## Calculation of band gap and formation energy for crystals of 5 elements

In the table, calculated values of the band gap and formation energy are given for 9 crystals of 5 elements. The calculations were performed with Quantum ESPRESSO at the PBEsol level.

| crystal | band gap (eV) | formation energy (eV/atom) |
|---|---|---|
| Li2Ta2SiGeO10 (C2) | 3.838 | -2.60 |
| ScTaNbAlO8 (P2) | 3.324 | -3.08 |
| LaScAlBiO6 (R3) | 2.926 | -2.89 |
| ScAl2Ga2InN6 (Cm) | 1.985 | -0.93 |
| YAlGaInN4 (Cm) | 1.205 | -0.78 |
| CrP4H12ICl2 (C2/m) | 1.105 | -0.27 |
| ScAlIn4As5N (P3m1) | 0.000 | -0.24 |
| HfNbVMoO8 (P2) | 0.000 | -2.56 |
| Al3GaIn2As3N3 (Cm) | 0.000 | -0.28 |

Of all entries, ScAlIn4As5N has the highest formation energy and ScTaNbAlO8 the lowest, with -0.24 eV/atom and -3.08 eV/atom respectively. Crystals with a higher formation energy tend to have a smaller band gap. Not every pair fits. For YAlGaInN4 the formation energy is -0.78 eV/atom and the band gap is 1.205 eV. For HfNbVMoO8 they are -2.56 eV/atom and 0.000 eV. The band gap of YAlGaInN4 is larger, although its formation energy is higher.

The possibility of making all of these crystals is not shown by these calculations, and some of the crystals exist only on paper.